For 7 crystals that contain mercury, SIESTA 5.4.2 calculations at the PBE+D3 level give the elastic constant C11, shear modulus, minimum direct gap and bulk modulus shown below.

```
crystal     structure  C11 (GPa)  shear modulus (GPa)  minimum direct gap (eV)  bulk modulus (GPa)
MgHgI4          P-4m2      32.39                 4.94                     1.96               13.80
Mg2CdHg2S5      I-4m2      85.44                14.28                     1.12               59.28
HgCdTe2         P-4m2      73.64                14.43                     0.18               51.17
MgHgS2          P-4m2      87.86                14.40                     1.35               59.72
MgHgS2            R3m      84.83                14.56                     0.93               59.07
CdHgS2          P-4m2      98.25                14.19                     0.40               69.20
Cd2HgTe3         P3m1      55.72                10.60                     0.20               37.15
```

There is no exception: the order in bulk modulus is the order in elastic constant C11. Elastic constant C11 ranges from 32.39 GPa for MgHgI4 to 98.25 GPa for CdHgS2.